**Calculated distance to the site's neighbours, substitution energy and maximum gap near the Fermi level for antimony-doped crystals**

Calculations with PBE+D3(BJ) in the unnamed plane-wave code were carried out for 9 antimony-doped crystals, and the resulting distance to the site's neighbours, substitution energy and maximum gap near the Fermi level are collected in the table.

```
crystal       crystal structure                                                                defect  mean distance to neighbours (Å)  substitution energy (eV)  max. gap near the Fermi level (eV)
Zr2TiSnN4Cl4               Fmm2                                            Sb-doped, cell of 36 atoms                           2.1222                     5.658                                0.89
WMoSe2S2                  P-6m2                                            Sb-doped, cell of 24 atoms                           2.5645                     4.698                                0.23
MoSeS                     P-6m2                                            Sb-doped, cell of 24 atoms                           2.5564                     4.683                                0.27
GaIn3Se3S                  P3m1    Sb-doped, −3% biaxial strain in the (0001) plane, cell of 32 atoms                           2.7889                     2.456                                0.71
WSeS                       P3m1                                            Sb-doped, cell of 36 atoms                           2.7847                     2.210                                0.36
Mo2TeSe3                   P3m1  Sb-doped, −1.5% biaxial strain in the (0001) plane, cell of 54 atoms                           2.7349                     1.796                                0.46
SnS2                  CdI2 type  Sb-doped, −1.6% biaxial strain in the (0001) plane, cell of 54 atoms                           2.6079                     1.106                                0.91
Mo4Te3Se2S3                  Cm                                            Sb-doped, cell of 24 atoms                           2.7760                     0.954                                0.33
MoTe4Br                     P-1                                            Sb-doped, cell of 24 atoms                           2.8416                     0.728                                0.51
```

Where a crystal has a larger distance to the site's neighbours than another, its substitution energy is in most cases lower. Exceptions exist, such as Sb-doped GaIn3Se3S compared with Sb-doped SnS2. The distance to the site's neighbours of Sb-doped GaIn3Se3S (2.7889 Å) is larger than that of Sb-doped SnS2 (2.6079 Å), but its substitution energy (2.456 eV) is higher than 1.106 eV. The energies given are for neutral defects, where atoms are exchanged with the pure elements.